Calculations with PBE+D3(BJ) in Quantum ESPRESSO supplied the band gaps for the 13 crystals of space group P-6m2 listed here. Relaxation of the crystal structures preceded these calculations and was carried out with PBE. The mean atomic mass in the table is not a result of the calculations. It follows directly from the chemical formula.

```
crystal     band gap (eV)  mean atomic mass (u)
Na3BrCl2             3.89                 36.63
Lu2GaInO6            2.14                 63.05
Al2GaInO6            1.91                 33.45
AlGaIn2O6            1.64                 42.23
RbBa2PCl2            1.29                 77.00
CsBa2PCl2            1.26                 84.91
MgZnO2               1.23                 30.42
KZn4PO3              0.49                 42.18
KZn4SbO3             0.00                 52.26
AlGaIn2Se6           0.00                 80.02
KZn4AsO3             0.00                 47.06
KZn4BiO3             0.00                 61.96
MgCuO2               0.00                 29.96
```

A mean band gap of 2.15 eV is found for the 3 entries that contain chlorine, compared with 0.74 eV for the rest. Knowing the band gap of one of these crystals says little about its mean atomic mass.